**Band gap, cohesive energy, volume per atom and density for a set of crystals of two elements**

We report calculated band gap, cohesive energy, volume per atom and density for 7 crystals of two elements. Calculations used r2SCAN in the unnamed plane-wave code.

```
crystal              band gap (eV)  cohesive energy (eV/atom)  volume per atom (Å³)  density (g/cm³)
Ti3Al (P6_3/mmc)               0.0                        4.7                  16.6              4.3
HfO2 (Pca2_1)                  5.0                        7.8                  11.1             10.5
Li2O (antifluorite)            5.8                        4.0                   8.0              2.1
BiTe (R-3m)                    0.0                        2.3                  33.3              8.4
ZnS (P6_3mc)                   2.7                        3.2                  19.6              4.1
Mo2N (I4_1/amd)                0.0                        5.7                  12.0              9.5
Ta2H (C222)                    0.0                        6.3                  12.9             15.6
```

In most cases the cohesive energy is higher where the density is higher. For BiTe and Li2O the trend does not hold: BiTe has the higher density (8.4 g/cm³, 2.1 g/cm³ for Li2O), and its cohesive energy of 2.3 eV/atom is lower than the 4.0 eV/atom of Li2O. The highest cohesive energy is found for HfO2, the lowest cohesive energy for BiTe.